Here we compare 16 crystals that contain iron by their net spin moments per atom. The values are not measured but calculated, with r2SCAN in the unnamed code. The mean atomic mass is not a result of the calculations. It follows directly from the chemical formula.

```
crystal             mean atomic mass (u)  net moment per atom (μB)
Mn3Fe (Cu3Au type)                 55.16                       3.5
Fe7Ni (Fm-3m)                      56.20                       2.5
Fe4C (Pm-3m)                       47.08                       2.1
FePd (CsCl type)                   81.13                       1.8
Fe3Ge2 (P-6m2)                     62.56                       1.4
BaSrFe6O8 (Immm)                   43.00                       1.4
MnFe2Ni6Pt3 (Pmm2)                 92.00                       1.3
AlFe3C (Pm-3m)                     41.31                       1.1
AlFe2Sn (Heusler)                  64.35                       1.0
FeCo3Si2 (P3m1)                    48.14                       0.9
Sr2FeRuO6 (Fm-3m)                  42.81                       0.8
FeSO4F (C2/c)                      24.41                       0.7
Li2V2MnFeO8 (C2/m)                 25.32                       0.6
FeReAs (P-62m)                    105.66                       0.4
Fe2SiGe3 (I4mm)                    59.61                       0.4
InFeO3 (R32)                       43.73                       0.0
```

There is no obvious connection here between net spin moment per atom and mean atomic mass. Averaged over the 5 crystals that contain oxygen, the net spin moment per atom is 0.7 μB. Over the remaining crystals it is 1.5 μB. Looking down the column for net spin moment per atom, we find the largest value for Mn3Fe (3.5 μB) and the smallest for InFeO3 (0.0 μB).